Calculations with PBEsol, carried out in VASP, gave the mean nearest-neighbour distance and density of states near the Fermi level of 13 films that contain palladium shown in the table.

| crystal | crystal structure | film | mean nearest-neighbour distance (Å) | DOS within 0.2 eV of the Fermi level (states/eV per atom) |
|---|---|---|---|---|
| AgAuPd(0001) | – | 14 Å, Pd at the surface | 2.797 | 0.458 |
| Ag2Pd(100) | C2/m | 16.9 Å | 2.764 | 0.331 |
| Mg2ZnPd(110) | P4/mmm | 9.1 Å | 2.712 | 0.398 |
| InPdSn2(11-20) | P-3m1 | 4.5 Å | 2.697 | 0.524 |
| AuPd(11-20) | WC type | 7.0 Å | 2.690 | 0.917 |
| Pd2Pt3(100) | C2/m | 4.0 Å | 2.654 | 1.528 |
| PdPt(11-20) | R-3m | 6.9 Å | 2.637 | 1.820 |
| TaPdMoSi2Ge(100) | – | 8 Å, Pd at the surface | 2.613 | 0.711 |
| SrPd2Ge2(100) | I4/mmm | 6.5 Å | 2.604 | 0.510 |
| Pd2As(10-10) | P-62m | 11.6 Å | 2.472 | 0.470 |
| NiPd(11-20) | R-3m | 5.3 Å | 2.459 | 1.757 |
| NiPdSi2(010) | Pmmn | 9.9 Å | 2.352 | 0.367 |
| Ta2NiPdB4(001) | – | 8 Å, Pd at the surface | 1.978 | 0.517 |

The mean nearest-neighbour distance and the density of states near the Fermi level did not show any consistent trend with respect to each other in this set. The highest density of states near the Fermi level in the set belonged to PdPt(11-20), at 1.820 states/eV per atom, while Ag2Pd(100) had the lowest density of states near the Fermi level, at 0.331 states/eV per atom.